Each of the 13 films that contain indium in the table has been treated with PBE in Quantum ESPRESSO 7.5, and the band gap, ionisation energy and surface energy given there are the results of these calculations.

```
crystal,crystal structure,film,band gap (eV),ionisation energy (eV),surface energy (J/m²)
Sc5InN6(010),C2/m,14.5 Å,0.54,3.6,2.6
Al2InN3(110),Cmc2_1,9.8 Å,1.57,5.4,1.8
ScInO3(0001),R-3,19.4 Å,2.83,6.1,1.1
Al2In3As4P(010),Cm,6.3 Å,0.56,5.2,0.6
In3AsP2(11-20),P3m1,6.4 Å,0.66,5.1,0.6
Ga2In3As4P(100),Imm2,6.3 Å,0.39,4.9,0.5
Al2InSb3(11-20),P3m1,6.7 Å,0.18,4.8,0.5
InAs(110),zinc blende,10.9 Å,0.56,4.8,0.5
GaIn2As2N(100),Imm2,5.9 Å,0.66,4.9,0.4
In2PN(11-20),P3m1,9.7 Å,0.33,5.1,0.4
In3SbAs2(100),Imm2,4.5 Å,1.30,5.0,0.3
InCuSeS(010),Cc,4.0 Å,1.35,5.4,0.3
GaInSbP(11-20),R3m,4.3 Å,1.54,5.2,0.2
```

Within this set, Sc5InN6(010) shows the highest surface energy and GaInSbP(11-20) the lowest. In this set, knowing the surface energy of a crystal says little about its ionisation energy. The 4 crystals that contain nitrogen have a mean surface energy of 1.3 J/m², compared with 0.5 J/m² for the rest.